Take 7 sheets that contain tin. Their minimum direct gap and mean nearest-neighbour distance were worked out with r2SCAN+rVV10 in VASP, and that is what the table shows.

```
crystal,form,minimum direct gap (eV),mean nearest-neighbour distance (Å)
SnTe,3 layers,0.789,2.925
Zr2HfSnSe8,single layer,1.129,2.668
SnSe2,2 layers,1.299,2.711
SnSe,single layer,1.493,2.696
Sn2SeS,2 layers,1.535,2.625
GeSnSeS,single layer,1.563,2.512
SnO2,single layer,4.047,2.090
```

If you run down the column, SnTe has the largest mean nearest-neighbour distance at 2.925 Å, and SnO2 has the smallest at 2.090 Å. If you sort by mean nearest-neighbour distance, the minimum direct gaps tend to drop as you go, so a larger mean nearest-neighbour distance mostly goes with a smaller minimum direct gap. An exception is SnSe2: its mean nearest-neighbour distance is larger than that of Zr2HfSnSe8 (2.711 Å against 2.668 Å), yet its minimum direct gap is larger (1.299 eV against 1.129 eV).